Overview of the calculated mean nearest-neighbour distance, maximum atomic spin moment and density of crystals of space group P2

The mean nearest-neighbour distance, maximum atomic spin moment and density reported here for 14 crystals of space group P2 are calculated values. They were obtained with VASP, using PBE. The column for the mean atomic mass contains no calculated results, since this quantity is determined by the formula.

| crystal | mean nearest-neighbour distance (Å) | max. spin moment of an atom (μB) | mean atomic mass (u) | density (g/cm³) |
|---|---|---|---|---|
| ZrHfTiNbO8 | 2.01 | 0.45 | 44.9 | 5.5 |
| TaVTe4Se4 | 2.70 | 0.50 | 105.8 | 6.7 |
| CdCuW2O8 | 1.90 | 0.61 | 56.0 | 7.5 |
| MgCuW2O8 | 1.89 | 0.62 | 48.6 | 7.2 |
| TiVO4 | 1.79 | 0.93 | 27.1 | 2.3 |
| HfTi2VS8 | 2.32 | 0.96 | 48.5 | 3.8 |
| HfTiV2O8 | 1.93 | 1.08 | 38.0 | 5.3 |
| HfTi2VSe8 | 2.45 | 1.17 | 79.7 | 5.4 |
| HfTiVMoO8 | 1.97 | 1.49 | 41.8 | 5.6 |
| CrCo2WO8 | 1.88 | 1.84 | 40.1 | 6.9 |
| Co2WTeO8 | 1.93 | 2.59 | 46.4 | 6.9 |
| CrMoSb4 | 2.73 | 2.78 | 105.8 | 7.4 |
| FeCoW2O8 | 1.90 | 3.69 | 50.9 | 7.6 |
| Li2MnFeO4 | 2.00 | 3.71 | 23.6 | 4.3 |

No clear relation between the mean atomic mass and the maximum atomic spin moment is apparent in this table. The largest maximum atomic spin moment in the table is found for Li2MnFeO4, at 3.71 μB, and the smallest for ZrHfTiNbO8, at 0.45 μB. When the crystals are divided according to whether they contain cobalt, the mean maximum atomic spin moment is 2.71 μB for the 3 that do and 1.30 μB for those that do not.